We calculated the density, formation energy and mean nearest-neighbour distance of 10 crystals of space group C2/m with PBE, using GPAW 26.7.0, and list them in the following table. Mean atomic masses follow directly from the formulas and are not calculation results.

| crystal | density (g/cm³) | formation energy (eV/atom) | mean nearest-neighbour distance (Å) | mean atomic mass (u) |
|---|---|---|---|---|
| Co3RuSi8 | 5.16 | -0.3912 | 2.331 | 41.88 |
| K2SiPbTe4 | 5.01 | -0.4119 | 3.039 | 102.99 |
| NbW7 | 17.56 | -0.0401 | 2.759 | 172.47 |
| TiZnTl2S4 | 6.07 | -0.7404 | 2.588 | 81.28 |
| CdCu2SnO4 | 6.07 | -1.0103 | 1.944 | 52.78 |
| Na2LiCo3O6 | 4.85 | -1.3311 | 2.023 | 27.14 |
| Zr2Si3Ge | 5.46 | -0.6568 | 2.587 | 56.56 |
| Ge4Sn3Te7 | 6.22 | -0.1551 | 3.027 | 109.99 |
| TiO2 | 3.62 | -3.0320 | 1.866 | 26.62 |
| Co3Cu | 8.89 | 0.1049 | 2.477 | 60.09 |

Of all entries, K2SiPbTe4 has the largest mean nearest-neighbour distance, at 3.039 Å, and TiO2 the smallest mean nearest-neighbour distance, at 1.866 Å. Crystals with a higher mean atomic mass tend to have a larger mean nearest-neighbour distance as well. Exceptions exist. One is NbW7, whose mean atomic mass of 172.47 u is higher than the 102.99 u of K2SiPbTe4, while its mean nearest-neighbour distance of 2.759 Å is smaller than the 3.039 Å of K2SiPbTe4.